# Fermi velocity and mean nearest-neighbour distance of crystals of two elements

This table gives calculated Fermi velocity and mean nearest-neighbour distance of 15 crystals of two elements. The calculations were done with PBEsol in VASP.

| crystal | structure | mean Fermi velocity (×10⁵ m/s) | mean nearest-neighbour distance (Å) |
|---|---|---|---|
| CsRb3 | Fm-3m | 5.390 | 4.906 |
| NaCd | CsCl type | 10.138 | 3.187 |
| YMg2 | P6/mmm | 4.553 | 3.084 |
| ZnGa2 | fluorite | 13.197 | 2.588 |
| TiZn | WC type | 3.611 | 2.703 |
| NiRu2 | P-3m1 | 3.637 | 2.590 |
| TiMo3 | R-3m | 5.467 | 2.691 |
| TaRe | P4/nmm | 3.885 | 2.724 |
| Hg3Sb | Fm-3m | 7.926 | 3.151 |
| AgBi | rock salt | 11.646 | 2.918 |
| FeCu | P4/mmm | 3.461 | 2.444 |
| WB | WC type | 4.296 | 2.269 |
| CeZr | R-3m | 2.745 | 3.202 |
| WN | rock salt | 8.432 | 2.158 |
| TaB2 | P6/mmm | 8.793 | 1.997 |

The largest mean nearest-neighbour distance belongs to CsRb3 with 4.906 Å, the smallest mean nearest-neighbour distance to TaB2 with 1.997 Å. Compared crystal by crystal, Fermi velocity and mean nearest-neighbour distance follow no recognizable pattern. The Fermi velocity hardly separates CsRb3 (5.390 ×10⁵ m/s) from TiMo3 (5.467 ×10⁵ m/s), while the mean nearest-neighbour distance does, with 4.906 Å against 2.691 Å.